Calculations with PET-OMat-S in UPET supply the Debye temperature, elastic constant C11 and lattice parameter a of 21 crystals with the rock-salt structure, and the table collects the results.

```
crystal  elastic Debye temperature (K)  C11 (GPa)  a (Å)
NiH                              499.2     273.80  3.713
NiO                              580.8     326.56  4.225
TiC                              873.6     482.20  4.337
ScN                              869.1     377.67  4.518
ZrC                              680.6     448.58  4.710
TmN                              481.5     355.89  4.812
CaO                              638.5     204.09  4.840
HoN                              473.4     334.14  4.875
MnS                              435.6     147.44  4.973
ScS                              425.5     219.94  5.221
PbO                              237.2     155.73  5.261
HfAs                             267.8     301.62  5.419
ScSe                             298.0     180.52  5.482
KH                               309.9      28.06  5.702
HgTe                             154.0      84.91  6.149
BaS                              246.3      89.73  6.458
TlCl                             113.5      38.30  6.524
LaBi                             169.8     111.03  6.662
BaSe                             205.3      78.62  6.687
TlBr                             100.6      34.28  6.772
BaTe                             168.1      65.51  7.091
```

The elastic constant C11 ranges from 28.06 GPa for KH up to 482.20 GPa for TiC, so these two crystals mark the lowest and the highest elastic constant C11 in the table. A general trend links the two properties, in that a larger lattice parameter a usually comes with a lower elastic constant C11.

A counterexample is provided by ZrC, whose lattice parameter a of 4.710 Å is larger than the 3.713 Å of NiH, while its elastic constant C11 (448.58 GPa) is nevertheless higher than the 273.80 GPa of NiH. Another case runs against the tendency too. The lattice parameter a of LaBi is larger than that of KH, 6.662 Å as against 5.702 Å, but LaBi shows a higher elastic constant C11, 111.03 GPa as opposed to 28.06 GPa. Along BaS 89.73 GPa, BaSe 78.62 GPa, BaTe 65.51 GPa, where only one element changes down its group, the elastic constant C11 decreases from each crystal to the next. Averaged over the 3 crystals that contain nitrogen, the elastic constant C11 comes to 355.90 GPa. The remaining crystals give a mean of 181.72 GPa.